## Mean nearest-neighbour distance and minimum direct gap of crystals that contain sulfur from calculation

We calculated the mean nearest-neighbour distance and minimum direct gap of 11 crystals that contain sulfur with revTPSS in VASP, and the table collects the results.

```
crystal      structure  mean nearest-neighbour distance (Å)  minimum direct gap (eV)
BeS        zinc blende                                2.111                     5.78
Mg4Se3S            R3m                                2.533                     2.88
Ga2CS             P3m1                                2.072                     1.35
La2CdS4         spinel                                2.701                     1.20
TlReS4        I4_1/amd                                2.339                     1.14
Sc2CdS4         spinel                                2.547                     1.06
WS3             P4/ncc                                2.216                     0.97
PtS           P4_2/mmc                                2.319                     0.54
Ga2CuPS2         I-4m2                                2.315                     0.52
Pb4TeSeS2         C2/m                                3.024                     0.49
NaLiSO            P3m1                                2.027                     0.42
```

Pb4TeSeS2 has the largest mean nearest-neighbour distance in the table, 3.024 Å, and NaLiSO the smallest, 2.027 Å. The mean nearest-neighbour distance does not follow the minimum direct gap in any clear way here.

Whether every crystal listed here can actually be made is not settled by these calculations, and some are purely hypothetical.